The table lists band gap, lattice parameter a and entropy at 298 K for 14 crystals of space group R-3m that contain selenium, calculated with PBEsol in VASP.

```
crystal,band gap (eV),a (Å),entropy at 298 K (J/(K·mol of atoms))
TlBiSe2,0.00,4.2404,50.9
CdPb3Se4,0.33,4.2366,49.1
Bi4Se3,0.00,4.2628,49.1
CsBiSe2,0.99,4.2996,48.9
SnPbSe2,0.00,4.2594,48.6
LuTlSe2,0.81,4.0284,46.7
CdSnSe2,0.00,4.1264,46.5
InAgSe2,0.00,3.9366,44.4
NaBiSe2,1.04,4.1676,43.2
NaInSe2,1.01,3.9723,39.8
KYSe2,1.78,4.1475,38.6
NaGaSe2,0.49,3.7702,37.9
LiYSe2,1.34,4.0115,35.1
LiCoSe2,0.37,3.5482,30.9
```

Where the lattice parameter a is larger, the entropy at 298 K is mostly higher as well. CsBiSe2 is an exception: its lattice parameter a is larger than that of TlBiSe2 (4.2996 Å against 4.2404 Å), yet its entropy at 298 K is lower (48.9 J/(K·mol of atoms) against 50.9 J/(K·mol of atoms)). NaBiSe2 and LuTlSe2 also depart from the tendency: the lattice parameter a of NaBiSe2 is larger (4.1676 Å against 4.0284 Å), but its entropy at 298 K is lower (43.2 J/(K·mol of atoms) against 46.7 J/(K·mol of atoms)).

Band gaps calculated with PBEsol are usually smaller than measured ones.